**Calculated volume per atom and formation energy for crystals that contain sodium**

Each row is one of 12 crystals that contain sodium, and the columns give the volume per atom and formation energy. The numbers are calculated, using PET-MAD-S 1.6 as implemented in UPET 0.3.1.

\begin{tabular}{lrr}
\hline
crystal & volume per atom (Å³) & formation energy (eV/atom) \\
\hline
K2Na2PBr (P4mm) & 30.799 & -0.929 \\
Na2S3 (Cmc2\_1) & 21.299 & -0.837 \\
Na2NCl (P-6m2) & 18.953 & -1.011 \\
ThNa2F6 (P-62m) & 12.909 & -3.868 \\
NaSbSe2 (P2/c) & 27.260 & -0.760 \\
NaSc2AgTe3Se (P4/mmm) & 25.698 & -1.098 \\
NaLiGa8 (C2/m) & 19.051 & -0.176 \\
CsNaCl2 (R-3m) & 30.678 & -2.126 \\
Na2LiAs3S6 (P2/m) & 18.191 & -0.477 \\
Na2AgBi3S6 (C2/m) & 23.401 & -0.716 \\
Na6TeC (P-6m2) & 24.995 & 0.093 \\
NaInBr4 (R-3m) & 28.868 & -1.184 \\
\hline
\end{tabular}

In this table there is no clear connection between the formation energy and the volume per atom.